Films with (110) faces: density of states near the Fermi level and work function

The table below lists the density of states near the Fermi level and work function of 14 films with (110) faces, calculated with r2SCAN in VASP 6.6.1. Prior to these calculations, all structures had been relaxed using PBEsol.

| crystal | crystal structure | film | DOS within 0.2 eV of the Fermi level (states/eV per atom) | work function (eV) |
|---|---|---|---|---|
| Hf4NbC5(110) | I4/mmm | 9.1 Å | 0.186 | 3.75 |
| Fe5Ru2Si7(110) | – | 14 Å, Ru at the surface | 0.213 | 4.91 |
| TiCrN2(110) | P4/mmm | 8.3 Å | 0.278 | 3.25 |
| YSb(110) | rock salt | 10.8 Å | 0.286 | 4.06 |
| CuAu(110) | P4/mmm | 12.0 Å | 0.320 | 4.88 |
| TiTa2W2C5(110) | I4/mmm | 4.4 Å | 0.413 | 3.54 |
| Zr3AlSi2(110) | – | 10 Å, Al at the surface | 0.571 | 4.14 |
| RuO2(110) | Pa-3 | 6.8 Å | 0.578 | 4.97 |
| W(110) | bcc | 8.9 Å | 0.654 | 4.93 |
| FeCoNi2(110) | Pmmm | 8.0 Å | 0.706 | 5.03 |
| FePt(110) | – | 8 Å, Fe at the surface | 0.872 | 4.93 |
| TiAlRu2(110) | Heusler | 4.3 Å | 1.002 | 4.63 |
| Ta(110) | bcc | 9.3 Å | 1.192 | 4.94 |
| V(110) | bcc | 8.4 Å | 1.464 | 4.94 |

- The work function ranges from 3.25 eV for TiCrN2(110) to 5.03 eV for FeCoNi2(110).
- On the whole, the density of states near the Fermi level is higher where the work function is larger, though the tendency is not strict.
- Fe5Ru2Si7(110) and TiTa2W2C5(110) run against this tendency. Fe5Ru2Si7(110) has the larger work function of the two (4.91 eV against 3.54 eV), yet its density of states near the Fermi level is lower (0.213 states/eV per atom against 0.413 states/eV per atom).
- The comparison of RuO2(110) with TiAlRu2(110) gives one more exception. RuO2(110) has the larger work function (4.97 eV, against 4.63 eV for TiAlRu2(110)), while its density of states near the Fermi level of 0.578 states/eV per atom is nonetheless lower than the 1.002 states/eV per atom found for TiAlRu2(110).
- With values of 4.88 eV and 4.94 eV, CuAu(110) and Ta(110) hardly differ in work function. Their density of states near the Fermi level, however, is 0.320 states/eV per atom and 1.192 states/eV per atom respectively.